Below are formation energy and Fermi velocity for 10 crystals of three elements, as obtained from calculations with PBEsol in Quantum ESPRESSO 7.5. Unlike the other columns, the mean atomic mass does not come from the calculations but from the formula.

| crystal | structure | formation energy (eV/atom) | mean Fermi velocity (×10⁵ m/s) | mean atomic mass (u) |
|---|---|---|---|---|
| Fe2CoNi | P3m1 | 0.0895 | 2.1 | 57 |
| ScHfCu2 | Pm | -0.1915 | 2.4 | 88 |
| Fe2NiPt | R3m | 0.0146 | 2.9 | 91 |
| CoNiPt2 | P3m1 | 0.0138 | 3.3 | 127 |
| TiAgPd2 | Heusler | -0.3697 | 3.4 | 92 |
| Fe2NiPt | R-3m | 0.0035 | 3.5 | 91 |
| ZrTiN2 | P-3m1 | -1.6205 | 3.7 | 42 |
| TaAlC2 | P4/mmm | -0.1392 | 5.0 | 58 |
| InBBi2 | R3m | 0.5581 | 6.8 | 136 |
| GaGe2Sn | Pmm2 | 0.1319 | 10.7 | 83 |

GaGe2Sn has the highest Fermi velocity, at 10.7 ×10⁵ m/s. Fe2CoNi has the lowest, at 2.1 ×10⁵ m/s. Fermi velocity and formation energy show no consistent connection in these data. Separating the 4 crystals that contain nickel from the others gives mean Fermi velocities of 3.0 ×10⁵ m/s and 5.3 ×10⁵ m/s, respectively.